### Net spin moments per atom in crystals of four elements

This table reports calculated net spin moments per atom for 13 crystals of four elements. The calculations used r2SCAN+rVV10 in the unnamed code. Geometries were taken from a prior relaxation with PBE. The mean atomic mass is not a result of the calculations but follows directly from the chemical formula.

| crystal | structure | mean atomic mass (u) | net moment per atom (μB) |
|---|---|---|---|
| LaYFe2O6 | P4/mmm | 43.55 | 0.76 |
| VMnB2Se6 | R-3 | 60.13 | 0.60 |
| GaCoAgO3 | Pmn2_1 | 47.42 | 0.51 |
| Hf2FeAgO6 | R3 | 61.67 | 0.50 |
| La2ScFeO6 | P-6m2 | 47.46 | 0.50 |
| LiHf2FeO6 | R3 | 51.58 | 0.50 |
| La2AlFeO6 | R-3 | 45.66 | 0.50 |
| Ba4FeNiO8 | Pc | 56.56 | 0.43 |
| SrRu2PbO6 | Pmma | 59.30 | 0.40 |
| Sr2HfFeO6 | Fm-3m | 50.56 | 0.40 |
| Sr2NiWO6 | I4/m | 51.38 | 0.20 |
| NiSnBi2O6 | Cm | 69.14 | 0.20 |
| TiVMn2O6 | R3 | 30.47 | 0.10 |

LaYFe2O6 has the largest net spin moment per atom in the table (0.76 μB), and TiVMn2O6 the smallest net spin moment per atom (0.10 μB). In this set, net spin moment per atom and mean atomic mass do not appear to be related in any clear way. For the 3 crystals that contain lanthanum, the net spin moment per atom averages 0.59 μB. The other crystals average 0.38 μB. It should be kept in mind that such calculations do not show whether every crystal listed can be made. Some have so far been described only on paper.